Using MACE at the MACE-MPA-0 level, the shear modulus and mean nearest-neighbour distance were worked out for 9 crystals that contain carbon, as the table shows.

| crystal | shear modulus (GPa) | mean nearest-neighbour distance (Å) |
|---|---|---|
| TiTa2VC4 (P4/mmm) | 215 | 2.1791 |
| Zr3Ti3V2C4N4 (P2/m) | 150 | 2.1701 |
| Nb2RuWC4 (Pmm2) | 115 | 2.2060 |
| TaMoC2 (P-6m2) | 113 | 2.2187 |
| Fe4C (Pm-3m) | 104 | 2.0385 |
| V4ZnPbC2 (P-6m2) | 67 | 2.2439 |
| HfWGeC (R3m) | 63 | 2.3067 |
| KTi2PC (P4mm) | 18 | 2.2981 |
| GePb2C (P-4m2) | 17 | 2.4638 |

Where the mean nearest-neighbour distance was larger, the shear modulus was usually lower. The tendency did not hold for TiTa2VC4 and Fe4C. Although TiTa2VC4 had the larger mean nearest-neighbour distance, 2.1791 Å against 2.0385 Å, its shear modulus was higher (215 GPa against 104 GPa).